Calculations with the unnamed code at the r2SCAN+rVV10 level have now been completed for 13 point defects in crystals that contain lead, and the table gives their change in volume per atom and distance to the site's neighbours.

```
crystal      crystal structure                                           defect  change in volume (%)  mean distance to neighbours (Å)
Pb4SeS3                   Cmmm  25% Al, +1.5% biaxial strain in the (001) plane                −9.093                             2.77
PbTe                 rock salt                                         12.5% Re                −5.638                             2.80
Sn4Pb2Se3S3                 Pm                        P-doped, cell of 24 atoms                −3.117                             2.86
PbSe                 rock salt                       Ta-doped, cell of 32 atoms                −2.131                             2.72
PbO                     P6_3mc                       Sb-doped, cell of 32 atoms                −1.353                             2.07
Pb3TeSeS                  P3m1                       In-doped, cell of 24 atoms                −1.104                             2.97
Ti3PbO7                 P2_1/m                       Sb-doped, cell of 44 atoms                −0.811                             2.26
Ti3PbO8                   Cmmm                       Sc-doped, cell of 48 atoms                −0.761                             2.09
Sn2Pb4Te5Se               P3m1                       Sb-doped, cell of 36 atoms                −0.120                             3.04
Si3Ge6SnPb2               P31m                       Sb-doped, cell of 36 atoms                 0.092                             2.62
HfTiPb2O6                 I4mm                                         12.5% Bi                 0.530                             2.60
Mg3Pb4Se4S3                R3m                       Sb-doped, cell of 42 atoms                 0.609                             2.98
Ba2HfPbO6               P4/mmm                        F-doped, cell of 40 atoms                 1.941                             2.26
```

No clear connection between distance to the site's neighbours and change in volume per atom appears in these results.